**Calculated volume per atom, density and formation energy for crystals that contain niobium**

We take 11 crystals that contain niobium and compare their volume per atom, density and formation energy, calculated with PBE+D3(BJ) using VASP. Mean atomic mass is read off the composition, so it is not a result of the runs.

| crystal | volume per atom (Å³) | mean atomic mass (u) | density (g/cm³) | formation energy (eV/atom) |
|---|---|---|---|---|
| NbMoN2Cl2 (P-6m2) | 14.6 | 48.0 | 5.464 | -0.1600 |
| NbAgP2Se6 (C2) | 23.1 | 73.7 | 5.305 | -0.1869 |
| NbWTe4 (P2_1/m) | 24.7 | 131.2 | 8.808 | -0.2537 |
| NbSbCl (P3m1) | 21.6 | 83.4 | 6.421 | -0.5472 |
| NbWTeSe3 (P3m1) | 21.6 | 106.9 | 8.227 | -0.5565 |
| NbWTeS3 (Pmm2) | 19.7 | 83.4 | 7.043 | -0.8402 |
| Nb2Se3S (P-3m1) | 20.6 | 75.8 | 6.121 | -0.9243 |
| Nb3Se2S4 (P1) | 19.4 | 62.8 | 5.374 | -1.0636 |
| ScNbSe4 (P2/m) | 22.3 | 75.6 | 5.639 | -1.0900 |
| NbAsO4 (Pmn2_1) | 14.8 | 38.6 | 4.322 | -1.9373 |
| ZrHfNb2O8 (Pmm2) | 10.8 | 48.6 | 7.460 | -2.9483 |

Crystals with a higher density tend to have a higher mean atomic mass as well, though not in every case. Compare ZrHfNb2O8 and Nb2Se3S. The density of ZrHfNb2O8 is higher (7.460 g/cm³ against 6.121 g/cm³), but its mean atomic mass is lower (48.6 u against 75.8 u). Nb2Se3S is less dense than ZrHfNb2O8 despite its heavier atoms because they take up more room, 20.6 Å³ per atom against 10.8 Å³. Density is mean atomic mass divided by volume per atom, so the larger volume explains it. The same thing happens with NbMoN2Cl2 and NbAgP2Se6. NbMoN2Cl2 has the higher density of the two, 5.464 g/cm³ compared with 5.305 g/cm³, and still its mean atomic mass of 48.0 u is lower than that of NbAgP2Se6, which is 73.7 u. Compared with NbMoN2Cl2, NbAgP2Se6 has heavier atoms but a lower density. Each atom in NbAgP2Se6 takes up 23.1 Å³, against 14.6 Å³ in NbMoN2Cl2. With density equal to mean atomic mass over volume per atom, the larger volume explains the result. The 3 crystals that contain tellurium have a mean density of 8.026 g/cm³. For the others it is 5.763 g/cm³.